The table below lists the density of states near the Fermi level, substitution energy and change in volume per atom of 6 zirconium-doped crystals that contain tungsten, all calculated with PBE in the unnamed plane-wave code.

| crystal | crystal structure | defect | DOS within 0.4 eV of the Fermi level (states/eV per atom) | substitution energy (eV) | change in volume (%) |
|---|---|---|---|---|---|
| WSiGe | Pmmn | Zr-doped, cell of 24 atoms | 0.26 | -0.92 | 2.30 |
| W2MoSi6 | Fmmm | Zr-doped, cell of 27 atoms | 0.21 | 0.30 | 2.20 |
| Ti3WC4 | R-3m | Zr-doped, cell of 32 atoms | 0.29 | 0.50 | 1.79 |
| HfNbW2C3 | R3m | Zr-doped, cell of 28 atoms | 0.29 | -0.12 | 1.06 |
| TiW7 | P2/m | Zr-doped, cell of 32 atoms | 0.50 | 0.78 | 0.92 |
| Hf2Nb3WN6 | P3m1 | Zr-doped, cell of 48 atoms | 0.30 | -4.44 | 0.57 |

The density of states near the Fermi level ranges from 0.21 states/eV per atom for Zr-doped W2MoSi6 up to 0.50 states/eV per atom for Zr-doped TiW7. A larger change in volume per atom and a lower density of states near the Fermi level tend to go together in these crystals, even if not every crystal fits the pattern. One exception is worth pointing out: Zr-doped WSiGe has a larger change in volume per atom than Zr-doped W2MoSi6 (2.30 % against 2.20 %), but its density of states near the Fermi level is higher, 0.26 states/eV per atom compared with 0.21 states/eV per atom. Each defect here is neutral, and its energy is counted for atoms exchanged with the pure elements.